# Maximum zone-centre phonon frequency without LO shift, Debye temperature and elastic constant C13 of crystals that contain phosphorus

Here are the calculated maximum zone-centre phonon frequency without LO shift, Debye temperature and elastic constant C13 of 10 crystals that contain phosphorus. Method: PET-OMAD-S, run in UPET.

| crystal | structure | max. phonon at Γ, no LO shift (cm⁻¹) | elastic Debye temperature (K) | C13 (GPa) |
|---|---|---|---|---|
| Ba2PCl | R-3m | 218 | 199 | 20.11 |
| In5Sb2P3 | I-4m2 | 295 | 226 | 44.17 |
| In5As3P2 | R3m | 319 | 250 | 31.97 |
| GaIn3P4 | P-4m2 | 337 | 308 | 54.43 |
| TaVMoP3 | P-6 | 404 | 524 | 155.44 |
| Al3Ga3Sb5P | P3m1 | 410 | 265 | 29.11 |
| Al2GaAsP2 | I-4m2 | 431 | 413 | 57.66 |
| Cu3PS4 | I-42m | 459 | 367 | 79.83 |
| In2PN | R3m | 487 | 303 | 56.53 |
| B3AsPN | P3m1 | 954 | 794 | 75.25 |

- In most cases, the crystal with the higher Debye temperature also has the higher elastic constant C13.
- Compare Al3Ga3Sb5P and In5Sb2P3. Al3Ga3Sb5P has a higher Debye temperature (265 K, against 226 K for In5Sb2P3), but a lower elastic constant C13 (29.11 GPa, against 44.17 GPa).
- Across the table, the elastic constant C13 ranges from 20.11 GPa for Ba2PCl to 155.44 GPa for TaVMoP3.